### Net spin moment per atom, surface energy and mean nearest-neighbour distance across films that contain silicon

For 8 films that contain silicon, the net spin moment per atom, surface energy and mean nearest-neighbour distance given below were calculated at the PBE level using GPAW.

```
crystal,crystal structure,film,net moment per atom (μB),surface energy (J/m²),mean nearest-neighbour distance (Å)
LaCeAl2Si2(010),Imm2,8.5 Å,0.2,1.206,2.68
VSi2(0001),P6_422,6.4 Å,0.3,2.083,2.50
LaMnSi(100),P4/nmm,8.0 Å,0.6,1.176,2.55
LaMnSi2(001),Cmcm,4.0 Å,0.9,1.360,2.57
LaMn2Si2(101),I4/mmm,11.3 Å,0.9,1.672,2.50
CrSi(11-20),P6_3/mmc,4.2 Å,1.0,0.880,2.34
Mn2GaSi(100),Pmn2_1,7.7 Å,1.3,1.263,2.44
Fe3Si(110),Fm-3m,4.0 Å,1.7,2.165,2.41
```

In terms of net spin moment per atom, Fe3Si(110) (1.7 μB) and LaCeAl2Si2(010) (0.2 μB) mark the two ends of the range. Mean nearest-neighbour distance and net spin moment per atom broadly run against each other in this set, with a larger mean nearest-neighbour distance usually matched by a smaller net spin moment per atom. The tendency does not hold for LaMnSi2(001) compared with VSi2(0001). Although the mean nearest-neighbour distance of LaMnSi2(001) is larger, 2.57 Å as opposed to 2.50 Å, its net spin moment per atom of 0.9 μB is larger than the 0.3 μB of VSi2(0001). Of the crystals listed, 4 contain lanthanum. Their mean net spin moment per atom is 0.7 μB, while that of the others is 1.1 μB.